Band gaps of crystals that contain mercury

We calculated the band gaps for 13 crystals that contain mercury, using rSCAN in GPAW, and collected the results in the table that follows. The crystal structures were relaxed beforehand with PBEsol, and these calculations start from those structures. The mean atomic mass is just the formula worked out, not something the calculations produce.

| crystal | structure | band gap (eV) | mean atomic mass (u) |
|---|---|---|---|
| HgTe | rock salt | 0.0 | 164.09 |
| CdHg | WC type | 0.0 | 156.50 |
| HgSe | zinc blende | 0.0 | 139.78 |
| LaGaHg | P-6m2 | 0.0 | 136.41 |
| HgCdSe2 | P3m1 | 0.2 | 117.74 |
| ZnHgSeS | P3m1 | 0.3 | 94.25 |
| Ba2HgTeO6 | Fm-3m | 0.4 | 69.88 |
| BeHg2SeS2 | I-4m2 | 0.6 | 92.21 |
| MgHg2SeS2 | I-4m2 | 0.7 | 94.76 |
| Hg2PbSeS2 | I-4m2 | 0.8 | 125.25 |
| Ga2HgS4 | Ama2 | 1.1 | 66.90 |
| ZnCd2HgS4 | Amm2 | 1.2 | 77.38 |
| Ga2HgS4 | I-4 | 2.2 | 66.90 |

- The 7 crystals that contain sulfur have a mean band gap of 1.0 eV, while the others average 0.1 eV.
- On the whole, the higher the mean atomic mass, the smaller the band gap, as a rule rather than without fail.
- Compare Hg2PbSeS2 with ZnHgSeS. The mean atomic mass is higher for Hg2PbSeS2 (125.25 u against 94.25 u), but the band gap of Hg2PbSeS2 is larger (0.8 eV against 0.3 eV).